**Table of ionisation energy and electron affinity for films that contain aluminium**

We calculated ionisation energy and electron affinity for 9 films that contain aluminium. The method was PBEsol. The program was VASP. The results are listed below.

| crystal | crystal structure | film | ionisation energy (eV) | electron affinity (eV) |
|---|---|---|---|---|
| AlB3N4(11-20) | P3m1 | 6.7 Å | 5.413 | 3.143 |
| Al3AsN2(11-20) | P3m1 | 8.2 Å | 4.182 | 4.123 |
| Li2VAlO4(100) | – | 10 Å, V at the surface | 2.493 | 2.446 |
| AlBN2(010) | Pmn2_1 | 15.1 Å | 4.694 | 4.603 |
| Sr3AlN3(0001) | P6_3/m | 8.0 Å | 3.435 | 2.807 |
| AlGaO3(11-20) | R3c | 9.8 Å | 7.109 | 4.844 |
| AlGa2As3(010) | Cm | 12.1 Å | 5.043 | 4.186 |
| AlP(110) | zinc blende | 9.7 Å | 5.718 | 4.810 |
| YAl2InN4(11-20) | R3m | 6.3 Å | 4.290 | 3.766 |

Where the ionisation energy is higher, the electron affinity is usually larger too. AlB3N4(11-20) and Al3AsN2(11-20) run against this tendency. The ionisation energy of AlB3N4(11-20) is higher, at 5.413 eV against 4.182 eV. Yet its electron affinity is smaller, at 3.143 eV against 4.123 eV. The ionisation energy ranges from 2.493 eV for Li2VAlO4(100) to 7.109 eV for AlGaO3(11-20).